# Calculated change in volume per atom and maximum atomic spin moment of point defects in crystals that contain sodium

Listed below are 10 point defects in crystals that contain sodium, each with its change in volume per atom and maximum atomic spin moment as calculated with r2SCAN in VASP.

| crystal | crystal structure | defect | change in volume (%) | max. spin moment of an atom (μB) |
|---|---|---|---|---|
| Cs2NaLaCl6 | Fm-3m | Ca-doped, cell of 40 atoms | 0.9 | 0.2 |
| Na3SbO4 | P-43n | Ge-doped, cell of 32 atoms | −1.5 | 0.2 |
| Na3Sb | P6_3/mmc | Sn-doped, cell of 24 atoms | 0.9 | 0.2 |
| NaNO3 | R-3c | 8.33% F | 2.4 | 0.3 |
| NaMgBO3 | C2/c | 16.7% Ge | 4.9 | 0.3 |
| BaNa2S2 | P-3m1 | As-doped, cell of 30 atoms | 1.6 | 0.3 |
| Na3In2CoO6 | C2/m | 16.7% N | 1.4 | 0.5 |
| NaReO4 | I4_1/a | 6.25% N | 0.4 | 0.5 |
| Cs2NaYF6 | Fm-3m | 8.33% S | 8.6 | 0.5 |
| Na2PdC2 | P-3m1 | Rh-doped, cell of 30 atoms | 0.5 | 0.7 |

In this table the change in volume per atom and the maximum atomic spin moment show no clear relation. At the top of the range in change in volume per atom stands Cs2NaYF6 with 8.33% S with 8.6 %, while Ge-doped Na3SbO4, with −1.5 %, sits at the bottom.